Substitution energy, density of states near the Fermi level and change in volume per atom of selected point defects in crystals that contain lanthanum

Using the unnamed code at the PBE level, the substitution energy, density of states near the Fermi level and change in volume per atom were obtained for 14 point defects in crystals that contain lanthanum. They are listed below.

| crystal | crystal structure | defect | substitution energy (eV) | DOS within 0.4 eV of the Fermi level (states/eV per atom) | change in volume (%) |
|---|---|---|---|---|---|
| La3Ga2In3Tl | P3 | Cd-doped, cell of 27 atoms | 0.538 | 0.7 | 1.00 |
| La5Pb3 | P6_3/mcm | K-doped, cell of 32 atoms | 1.236 | 1.0 | 0.73 |
| LaCu2Ge2 | I4/mmm | Ru-doped, cell of 25 atoms | 0.152 | 0.4 | 0.56 |
| La2FeCoSi2 | P-4m2 | Ge-doped, cell of 24 atoms | 0.294 | 0.7 | 0.41 |
| LaZnSbS | P4/nmm | Sr-doped, cell of 32 atoms | 1.230 | 0.2 | 0.97 |
| La2PN | R-3m | O-doped, +1% biaxial strain in the (0001) plane, cell of 28 atoms | -3.668 | 0.1 | -0.43 |
| La5Sb3 | P6_3/mcm | As-doped, cell of 32 atoms | -0.143 | 1.0 | -1.02 |
| Sr3LaSi8 | R32 | Ga-doped, cell of 24 atoms | -0.243 | 0.3 | 0.72 |
| LaHg2 | P6/mmm | Ca-doped, −3% biaxial strain in the (0001) plane, cell of 36 atoms | -0.003 | 0.8 | 0.08 |
| LaNi2SiSn | I4mm | As-doped, cell of 25 atoms | -0.307 | 0.7 | 0.50 |
| La2Au5Pd5 | P-3m1 | Zr-doped, cell of 36 atoms | 1.836 | 0.4 | -1.33 |
| LaMn2Si2 | I4/mmm | Ga-doped, cell of 25 atoms | 0.912 | 0.7 | 1.10 |
| La4BiSb | I4mm | As-doped, cell of 30 atoms | -0.132 | 1.2 | -1.20 |
| LaTe | rock salt | Y-doped, cell of 32 atoms | 0.613 | 0.7 | -0.87 |

The highest substitution energy belongs to Zr-doped La2Au5Pd5 (1.836 eV) and the lowest to O-doped La2PN (-3.668 eV). No consistent trend connects the change in volume per atom with the substitution energy in the table. Defect energies here are for neutral defects, with atoms exchanged with the pure elements.